### On the minimum direct gap, formation energy and volume per atom of crystals of space group P3m1

The following table holds calculated minimum direct gap, formation energy and volume per atom for 10 crystals of space group P3m1. The calculations used PBE and were run in VASP. Only the mean atomic mass comes from the formula. It is not an outcome of the calculations.

```
crystal	minimum direct gap (eV)	formation energy (eV/atom)	volume per atom (Å³)	mean atomic mass (u)
AlBSbAs	0.8	0.045	21.1	58.6
Ga2InBN4	0.7	-0.110	11.3	40.1
Cd3HgS4	0.5	-0.505	26.3	83.3
Mg2ZnAsP	1.0	-0.504	19.5	44.0
Zn3Cd2Hg3S8	0.3	-0.470	24.1	80.0
Si7PbC8	0.8	0.068	11.4	31.2
WMoTeO9	1.5	-1.593	13.9	45.9
HfSi2Ge3	0.4	0.225	24.1	75.4
TiSi2C3	1.2	-0.190	11.4	23.3
Al3B3PN5	1.1	-0.821	9.4	17.9
```

No crystal here exceeds Cd3HgS4 in volume per atom, and none falls below Al3B3PN5. Crystals with a higher mean atomic mass tend to have a larger volume per atom as well, though not without exception. Ga2InBN4 and TiSi2C3 depart from this pattern. The mean atomic mass is higher for Ga2InBN4 (40.1 u) than for TiSi2C3 (23.3 u), yet the volume per atom of Ga2InBN4, at 11.3 Å³, is smaller than the 11.4 Å³ found for TiSi2C3.